# Mean nearest-neighbour distance and density computed for a set of crystals that contain arsenic

Below are the calculated mean nearest-neighbour distance and density of 8 crystals that contain arsenic. The calculations used MACE-MPA-0 as implemented in MACE 0.3.16. The mean atomic mass is not a result of the calculations, but follows directly from the chemical formula.

| crystal | mean nearest-neighbour distance (Å) | mean atomic mass (u) | density (g/cm³) |
|---|---|---|---|
| CaCoPdAs2 (I-4m2) | 2.602 | 71 | 6.566 |
| MgGeSbAs (I2_12_12_1) | 2.578 | 73 | 4.255 |
| La2CuAgAs4 (P-4m2) | 2.818 | 94 | 7.088 |
| Ga2InAsN2 (I-4m2) | 2.125 | 60 | 5.956 |
| GaIn3As2P2 (Cm) | 2.527 | 78 | 4.893 |
| GaIn6SbAs6 (R3m) | 2.654 | 95 | 5.306 |
| Ga4AsPN2 (P3m1) | 2.133 | 52 | 5.122 |
| Cu3AsS4 (P-43m) | 2.293 | 49 | 4.372 |

In most pairs of crystals, the one with the higher mean atomic mass also has the larger mean nearest-neighbour distance. The tendency does not hold for Ga2InAsN2 and Cu3AsS4. Although the mean atomic mass of Ga2InAsN2 is higher (60 u compared with 49 u), its mean nearest-neighbour distance of 2.125 Å is smaller than the 2.293 Å of Cu3AsS4. Here, too, the tendency does not hold. For GaIn3As2P2, the mean atomic mass is higher than for CaCoPdAs2 (78 u and 71 u), whereas the mean nearest-neighbour distance is smaller (2.527 Å and 2.602 Å). Of all the entries, La2CuAgAs4 reaches the largest mean nearest-neighbour distance and Ga2InAsN2 the smallest, with 2.818 Å and 2.125 Å respectively.